For 13 crystals that contain phosphorus, we calculate the effective electron mass, Debye temperature and entropy at 298 K with PBEsol, running the calculations in VASP 6.6.1, and collect the results in the table below.

| crystal | electron mass (mₑ) | elastic Debye temperature (K) | entropy at 298 K (J/(K·mol of atoms)) |
|---|---|---|---|
| BP (zinc blende) | 0.306 | 1065.9 | 9.98 |
| GaBPN (P3m1) | 0.236 | 752.1 | 13.93 |
| YPO4 (I4_1/amd) | 1.437 | 563.6 | 15.59 |
| AlGa2P2N (I-4m2) | 0.149 | 486.7 | 22.53 |
| GaAlP2 (P3m1) | 0.277 | 465.9 | 24.02 |
| CaZn2P2 (P-3m1) | 0.322 | 425.4 | 29.66 |
| Al2GaInP4 (P-42m) | 0.195 | 417.2 | 25.47 |
| Li4Zn4As3P (P-43m) | 0.077 | 411.9 | 28.40 |
| Al2GaAs2P (P3m1) | 0.331 | 395.1 | 27.40 |
| Al3Sb2P (Imm2) | 0.355 | 331.1 | 29.44 |
| In4AsP3 (P-43m) | 0.025 | 278.2 | 33.98 |
| K4Mg4Sb3P (I4mm) | 0.170 | 243.6 | 37.62 |
| K4ZnAsP (R3m) | 0.252 | 197.8 | 43.17 |

In these crystals, the effective electron mass does not follow the Debye temperature in any clear way. No crystal here has an effective electron mass above that of YPO4, 1.437 mₑ, and none falls below that of In4AsP3, 0.025 mₑ.